**Minimum direct gap and Young's modulus, computed for crystals of space group C2/m that contain tin**

Here are 7 crystals of space group C2/m that contain tin, and for each one we've got the minimum direct gap and Young's modulus, computed with PBEsol using the unnamed code.

```
crystal     minimum direct gap (eV)  Young's modulus (GPa)
SnPb3Te4                      0.399                   70.1
Si3Ge2SnN8                    1.235                  451.0
Al2Ga2SnO8                    2.912                  194.1
Sr4GeSnO8                     2.836                  180.0
GeSn3O8                       0.917                  248.0
Si4Sn                         0.428                  123.1
SiSn                          0.326                   94.5
```

- Roughly speaking, crystals with a larger minimum direct gap tend to have a higher Young's modulus too.
- It doesn't hold for Al2Ga2SnO8 compared with Si3Ge2SnN8. Its minimum direct gap is larger (2.912 eV against 1.235 eV), yet its Young's modulus, at 194.1 GPa, is lower than that of Si3Ge2SnN8, at 451.0 GPa.
- Sr4GeSnO8 and GeSn3O8 don't follow it either: Sr4GeSnO8 has the larger minimum direct gap, 2.836 eV to 0.917 eV for GeSn3O8, but a Young's modulus of 180.0 GPa, which is lower than the 248.0 GPa of GeSn3O8.
- Of the crystals listed, 3 contain germanium. Their Young's modulus averages 293.0 GPa, against 120.4 GPa for the remaining ones.
- The range of Young's modulus runs from 70.1 GPa for SnPb3Te4 up to 451.0 GPa for Si3Ge2SnN8.